Calculated maximum zone-centre phonon frequency without LO shift and lattice parameter a of crystals with the spinel structure that contain oxygen

I calculated the maximum zone-centre phonon frequency without LO shift and lattice parameter a of 9 crystals with the spinel structure that contain oxygen with r2SCAN, running the unnamed code, and set out the values in the table below.

| crystal | max. phonon at Γ, no LO shift (cm⁻¹) | a (Å) |
|---|---|---|
| MnIn2O4 | 582 | 9.0313 |
| In2CdO4 | 602 | 9.2008 |
| AlPt2O4 | 628 | 8.6475 |
| Sc2ZnO4 | 634 | 8.7266 |
| Mg2SnO4 | 725 | 8.5722 |
| MgAl2O4 | 770 | 8.0845 |
| Mg2TiO4 | 782 | 8.3782 |
| Al2CoO4 | 783 | 8.0912 |
| Mg2SiO4 | 833 | 8.0616 |

I find that lattice parameter a and maximum zone-centre phonon frequency without LO shift tend to move in opposite directions: where the lattice parameter a is larger, the maximum zone-centre phonon frequency without LO shift is usually lower. A counterexample: In2CdO4 (lattice parameter a 9.2008 Å, maximum zone-centre phonon frequency without LO shift 602 cm⁻¹) and MnIn2O4 (lattice parameter a 9.0313 Å, maximum zone-centre phonon frequency without LO shift 582 cm⁻¹). The lattice parameter a of In2CdO4 is larger, yet its maximum zone-centre phonon frequency without LO shift is higher. I have separated the 4 crystals that contain magnesium from the rest. Their mean maximum zone-centre phonon frequency without LO shift is 778 cm⁻¹, against 646 cm⁻¹ for the others. The highest maximum zone-centre phonon frequency without LO shift in the table belongs to Mg2SiO4 and the lowest to MnIn2O4.